Volume per atom and c/a ratio for a set of crystals that contain oxygen

The following table covers 12 crystals that contain oxygen. The volume per atom and c/a ratio given there were calculated in the unnamed code with PBE.

| crystal | structure | volume per atom (Å³) | c/a |
|---|---|---|---|
| Fe2O3 | corundum | 8.76 | 2.789 |
| La3Ni2O7 | I4/mmm | 12.51 | 5.290 |
| LiNbO3 | R3c | 10.90 | 2.701 |
| LiTaO3 | R3c | 10.82 | 2.682 |
| Ga2O3 | corundum | 10.06 | 2.694 |
| SiO2 | P3_221 | 13.36 | 1.097 |
| PbTiO3 | P4mm | 14.10 | 1.245 |
| VO2 | rutile | 9.94 | 0.619 |
| ZrSiO4 | I4_1/amd | 11.19 | 0.902 |
| RuO2 | rutile | 10.64 | 0.690 |
| PbO2 | rutile | 14.82 | 0.678 |
| BiOF | P4/nmm | 15.02 | 1.642 |

- Of the crystals in the table, La3Ni2O7 has the largest c/a ratio, at 5.290, and VO2 has the smallest c/a ratio, at 0.619.
- As far as this table shows, the c/a ratio gives no clear indication of the volume per atom.
- RuO2 and PbO2 have nearly the same c/a ratio (0.690 and 0.678) but clearly different values of volume per atom (10.64 Å³ and 14.82 Å³).